Table of maximum shift of a host atom, defect formation energy, outward shift of the neighbours and gap between filled and empty levels for a set of point defects in crystals that contain aluminium

Calculations with PBEsol in VASP have now been completed for 7 point defects in crystals that contain aluminium, and the table presents the resulting maximum shift of a host atom, defect formation energy, outward shift of the neighbours and gap between filled and empty levels.

| crystal | crystal structure | defect | max. shift of a host atom (Å) | defect formation energy (eV) | mean outward shift of neighbours (Å) | gap between filled and empty levels (eV) |
|---|---|---|---|---|---|---|
| AlGa2As2P | I-4m2 | Al vacancy, cell of 29 atoms | 0.338 | 3.675 | -0.326 | 0.00 |
| AlGa2As3 | Imm2 | As-on-Al antisite, cell of 30 atoms | 0.140 | 2.121 | 0.121 | 0.43 |
| AlGa2InP4 | Amm2 | P-on-In antisite, cell of 32 atoms | 0.141 | 2.083 | -0.093 | 0.02 |
| AlGaSbAs | R3m | As-on-Ga antisite, cell of 28 atoms | 0.329 | 1.454 | 0.130 | 0.16 |
| Al3Ga2Sb4P | R3m | Sb-on-Al antisite (next to 3 P and 1 Sb), cell of 30 atoms | 0.316 | 1.089 | 0.221 | 0.43 |
| Al5GaP6 | P31m | Ga-on-Al antisite (site 1 of 2), cell of 36 atoms | 0.008 | 0.367 | -0.005 | 1.60 |
| AlInSbP | P-4m2 | P-on-Sb antisite, cell of 32 atoms | 0.204 | -0.615 | -0.195 | 0.13 |

The largest outward shift of the neighbours in the table belongs to the Sb-on-Al antisite in Al3Ga2Sb4P (0.221 Å), the smallest to the Al vacancy in AlGa2As2P (-0.326 Å). Crystals with a larger gap between filled and empty levels tend to have a larger outward shift of the neighbours as well, although the relation is not strict. This does not hold for the Ga-on-Al antisite in Al5GaP6 and the As-on-Ga antisite in AlGaSbAs. The gap between filled and empty levels is 1.60 eV for the Ga-on-Al antisite in Al5GaP6 and 0.16 eV for the As-on-Ga antisite in AlGaSbAs, while the outward shift of the neighbours is -0.005 Å and 0.130 Å, so the outward shift of the neighbours of the Ga-on-Al antisite in Al5GaP6 is smaller. All defects considered are neutral. Their energies are given for atoms exchanged with the pure elements.